# Computed net spin moments per atom for crystals of two elements

For 10 crystals of two elements, we calculated the net spin moments per atom with PBEsol, using ABINIT, and the results are collected in the table below. The crystal structures used here had been relaxed beforehand with a different method, PBE. No calculation is needed for the mean atomic mass, which follows from the formula of each crystal.

```
crystal           net moment per atom (μB)  mean atomic mass (u)
MoO2 (fluorite)                       0.67                  42.6
MoO2 (P4_2/mnm)                       0.65                  42.6
TiCo (CsCl type)                      0.00                  53.4
Ti3Nb (Fm-3m)                         0.00                  59.1
ZrV (CsCl type)                       1.08                  71.1
Zr3V (Fm-3m)                          0.47                  81.2
Ru3Si (Fm-3m)                         0.41                  82.8
CoAg (WC type)                        0.85                  83.4
AgRh (P4/mmm)                         0.37                 105.4
HfCo (CsCl type)                      0.34                 118.7
```

No clear connection between the mean atomic mass and the net spin moment per atom emerges from these values. With an almost equal mean atomic mass, 82.8 u for Ru3Si and 83.4 u for CoAg, the two crystals still differ clearly in their net spin moment per atom: 0.41 μB against 0.85 μB.